Computed ionisation energy and minimum direct gap of films that contain phosphorus

For 14 films that contain phosphorus, the ionisation energy and minimum direct gap given here were obtained from calculations with HSE06@PBE, performed in GPAW 26.7.0. Prior to these calculations, the structures were relaxed with PBEsol.

```
crystal          crystal structure                    film  ionisation energy (eV)  minimum direct gap (eV)
B2PN(11-20)                   P3m1                   8.6 Å                    5.02                      1.6
BPC2(110)                        –  11 Å, B at the surface                    5.18                      0.8
Al3Sb2P(100)                  Imm2                   8.4 Å                    5.50                      1.8
Ga3As2P(10-10)                   –  10 Å, P at the surface                    5.59                      1.8
AlGaPN(010)                     Cm                   5.2 Å                    5.62                      2.0
GaIn3As2P2(010)                 Cm                   4.2 Å                    5.64                      2.5
BeSiP2(11-20)                  R3m                  10.8 Å                    5.69                      1.6
Ga2InP3(010)                  Imm2                   5.9 Å                    5.76                      1.5
Al3As2P(010)                    Cc                   6.0 Å                    5.76                      0.9
GaInP2(11-20)                 P3m1                   8.0 Å                    5.82                      2.5
Al2InAsP2(100)                Imm2                   8.0 Å                    5.86                      2.3
AlIn3P4(11-20)                P3m1                   4.1 Å                    6.14                      2.8
BiPO4(001)                    Cmcm                  14.4 Å                    8.34                      5.5
AlPO4(100)                     I-4                  10.1 Å                    9.74                      5.8
```

The table shows a tendency for the minimum direct gap to increase along with the ionisation energy, such that crystals with a higher ionisation energy mostly have a larger minimum direct gap. One deviation concerns Al3As2P(010) and Al3Sb2P(100). The ionisation energy is higher for Al3As2P(010), at 5.76 eV against 5.50 eV, but the minimum direct gap of Al3As2P(010), 0.9 eV, is smaller than that of Al3Sb2P(100), 1.8 eV. Another exception concerns Ga2InP3(010), whose ionisation energy of 5.76 eV is higher than the 5.59 eV of Ga3As2P(10-10), while its minimum direct gap of 1.5 eV is nonetheless smaller than the 1.8 eV of Ga3As2P(10-10). The values of the minimum direct gap span the interval between 0.8 eV, found for BPC2(110), and 5.8 eV, found for AlPO4(100).